Calculated density, volume per atom and band gap of crystals of space group P3m1

The table lists the density, volume per atom and band gap of 8 crystals of space group P3m1. All values were calculated with PBE+U in VASP.

```json
[
  {"crystal": "LiCuCl2", "density (g/cm³)": 2.849, "volume per atom (Å³)": 20.60, "band gap (eV)": 2.562},
  {"crystal": "HgPb2SeS2", "density (g/cm³)": 8.045, "volume per atom (Å³)": 26.08, "band gap (eV)": 0.364},
  {"crystal": "MgZnO2", "density (g/cm³)": 4.231, "volume per atom (Å³)": 11.94, "band gap (eV)": 2.263},
  {"crystal": "HgZnTe2", "density (g/cm³)": 6.555, "volume per atom (Å³)": 33.01, "band gap (eV)": 0.000},
  {"crystal": "MgZn5Te3Se3", "density (g/cm³)": 5.032, "volume per atom (Å³)": 26.70, "band gap (eV)": 0.824},
  {"crystal": "MgZn2O3", "density (g/cm³)": 4.865, "volume per atom (Å³)": 11.55, "band gap (eV)": 2.144},
  {"crystal": "Zn2TeSe", "density (g/cm³)": 5.347, "volume per atom (Å³)": 26.19, "band gap (eV)": 0.648},
  {"crystal": "CdPbS2", "density (g/cm³)": 5.179, "volume per atom (Å³)": 30.76, "band gap (eV)": 1.261}
]
```

The volume per atom is largest for HgZnTe2 (33.01 Å³) and smallest for MgZn2O3 (11.55 Å³). Crystals with a larger band gap mostly have a smaller volume per atom. The tendency does not hold for CdPbS2 and HgPb2SeS2. The band gap of CdPbS2 is larger (1.261 eV, against 0.364 eV for HgPb2SeS2). Its volume per atom is larger (30.76 Å³, against 26.08 Å³).